Calculations with PBE, carried out in VASP 6.6.1, give the volume per atom and density of the 12 crystals of space group P4/mmm listed below. The mean atomic mass in the table is not a result of the calculations but follows from the formula.

```json
[
  {"crystal": "GaSnH3", "volume per atom (Å³)": 11.98, "density (g/cm³)": 5.31, "mean atomic mass (u)": 38},
  {"crystal": "HoZnO2", "volume per atom (Å³)": 13.08, "density (g/cm³)": 8.32, "mean atomic mass (u)": 66},
  {"crystal": "TmOsH", "volume per atom (Å³)": 13.83, "density (g/cm³)": 14.41, "mean atomic mass (u)": 120},
  {"crystal": "CuMo", "volume per atom (Å³)": 13.92, "density (g/cm³)": 9.51, "mean atomic mass (u)": 80},
  {"crystal": "V", "volume per atom (Å³)": 15.29, "density (g/cm³)": 5.53, "mean atomic mass (u)": 51},
  {"crystal": "Rh", "volume per atom (Å³)": 16.48, "density (g/cm³)": 10.37, "mean atomic mass (u)": 103},
  {"crystal": "KF", "volume per atom (Å³)": 17.31, "density (g/cm³)": 2.79, "mean atomic mass (u)": 29},
  {"crystal": "As", "volume per atom (Å³)": 20.66, "density (g/cm³)": 6.02, "mean atomic mass (u)": 75},
  {"crystal": "LaAl5Cl", "volume per atom (Å³)": 23.01, "density (g/cm³)": 3.19, "mean atomic mass (u)": 44},
  {"crystal": "CaTi", "volume per atom (Å³)": 25.57, "density (g/cm³)": 2.86, "mean atomic mass (u)": 44},
  {"crystal": "Y3S", "volume per atom (Å³)": 26.17, "density (g/cm³)": 4.74, "mean atomic mass (u)": 75},
  {"crystal": "AgSb2", "volume per atom (Å³)": 27.18, "density (g/cm³)": 7.16, "mean atomic mass (u)": 117}
]
```

Where the density is higher, the mean atomic mass is mostly higher too. Compared with AgSb2, CuMo has the higher density (9.51 g/cm³ against 7.16 g/cm³). Even so, its mean atomic mass is lower: 80 u against 117 u. Density equals mean atomic mass over volume per atom. For AgSb2, the volume per atom is 27.18 Å³, compared with 13.92 Å³ for CuMo, and this outweighs the heavier atoms, so AgSb2 is less dense. Another counterexample is provided by V and Y3S. With 5.53 g/cm³, V has a higher density than Y3S, which has 4.74 g/cm³, but the mean atomic mass of V, 51 u, is lower than that of Y3S, 75 u. Despite having heavier atoms, Y3S is less dense than V. This follows entirely from the room those atoms occupy: 26.17 Å³ per atom, whereas V needs only 15.29 Å³.